**Calculated formation energy and band gap of crystals of 5 elements**

This table collects calculated formation energy and band gap for 13 crystals of 5 elements, obtained with r2SCAN as implemented in VASP. Unlike the other columns, the mean atomic mass follows from the formula alone and was not calculated.

\begin{tabular}{lrrr}
\hline
crystal & formation energy (eV/atom) & band gap (eV) & mean atomic mass (u) \\
\hline
YSc3ZrHfO10 (Cm) & -3.855 & 5.02 & 41 \\
AlGa2InP3N (Cm) & -0.425 & 0.27 & 49 \\
Ba4ZrHfTi2O12 (I4/mmm) & -3.565 & 2.22 & 55 \\
LaLuTaNbO8 (P2) & -3.499 & 3.98 & 60 \\
Al2Ga4In2As5N3 (Pm) & -0.329 & 0.00 & 61 \\
Y3Sc3FeSbP (Pm) & -0.654 & 0.00 & 68 \\
Ta2NbVC2N2 (P3m1) & -0.801 & 0.00 & 70 \\
AlNi2Cu3AgSn (Pmm2) & -0.059 & 0.00 & 70 \\
Si4Ge3SnPb3C5 (Pm) & 0.614 & 0.00 & 71 \\
ZnCd3TeSe2S (Cm) & -0.708 & 1.05 & 90 \\
SiGe3SnPb2C (Amm2) & 0.467 & 0.00 & 99 \\
Mg2Zn3Cd2HgTe8 (Cm) & -0.627 & 1.37 & 106 \\
Cd4Hg2Te4SeS (C2) & -0.459 & 0.45 & 123 \\
\hline
\end{tabular}

Among these crystals, the highest formation energy belongs to Si4Ge3SnPb3C5, at 0.614 eV/atom, and the lowest to YSc3ZrHfO10, at -3.855 eV/atom. Across the table, band gap and formation energy tend to move in opposite directions: where the band gap is larger, the formation energy is mostly lower.

Compared with Ta2NbVC2N2, Cd4Hg2Te4SeS has the larger band gap (0.45 eV against 0.00 eV), but its formation energy, -0.459 eV/atom, is higher than the -0.801 eV/atom of Ta2NbVC2N2. The 3 crystals that contain oxygen have a mean formation energy of -3.640 eV/atom, while the others average -0.298 eV/atom.